For 12 crystals of three elements, the densities of states at the Fermi level were calculated with LDA, using FLEUR, and are collected in the table below. The structures used here come from an earlier relaxation with PBEsol. The mean atomic mass is simply worked out from the formula, not obtained from the calculations.

```
crystal   structure  DOS at the Fermi level (states/eV per atom)  mean atomic mass (u)
YAl2Si2       P-3m1                                         0.32                    40
LiWO2          R-3m                                         0.19                    56
AgInTe2        P3m1                                         0.18                   119
PdPtGe2        P4mm                                         0.16                   112
LiTa2Mo     Heusler                                         0.84                   116
Cd3Te2Se      P-6m2                                         0.34                   112
LaCo2As2     I4/mmm                                         0.59                    81
ScTaRu2     Heusler                                         0.12                   107
Ga2PN          P3m1                                         0.11                    46
Zn2AsI        P-6m2                                         0.21                    83
LaCo2P2      I4/mmm                                         0.91                    64
InAgSe2        P3m1                                         0.21                    95
```

The density of states at the Fermi level ranges from 0.11 states/eV per atom for Ga2PN to 0.91 states/eV per atom for LaCo2P2. Comparing the mean atomic mass with the density of states at the Fermi level, no clear pattern appears in these data.